Below are 11 crystals of space group Pnc2. For each one the table gives the lattice parameter c and mean nearest-neighbour distance, as calculated with PBEsol in Quantum ESPRESSO.

| crystal | c (Å) | mean nearest-neighbour distance (Å) |
|---|---|---|
| CsAlSiO4 | 5.33 | 1.8283 |
| TiGeO4 | 5.37 | 1.8689 |
| SnSiO4 | 5.41 | 1.7906 |
| TiVO4 | 5.44 | 1.8571 |
| NbAlO4 | 5.45 | 1.8862 |
| GeSnO4 | 5.55 | 1.8965 |
| TiNbO4 | 5.59 | 1.9370 |
| ZrTiO4 | 5.59 | 1.9076 |
| TiWO4 | 5.62 | 1.9432 |
| HfSnO4 | 5.69 | 2.0338 |
| ZrHfO4 | 5.70 | 2.0373 |

There is a general tendency for the mean nearest-neighbour distance to be larger in crystals whose lattice parameter c is larger. Counterexample: SnSiO4, lattice parameter c 5.41 Å, mean nearest-neighbour distance 1.7906 Å, against CsAlSiO4, lattice parameter c 5.33 Å, mean nearest-neighbour distance 1.8283 Å. The lattice parameter c is larger for SnSiO4, the mean nearest-neighbour distance smaller.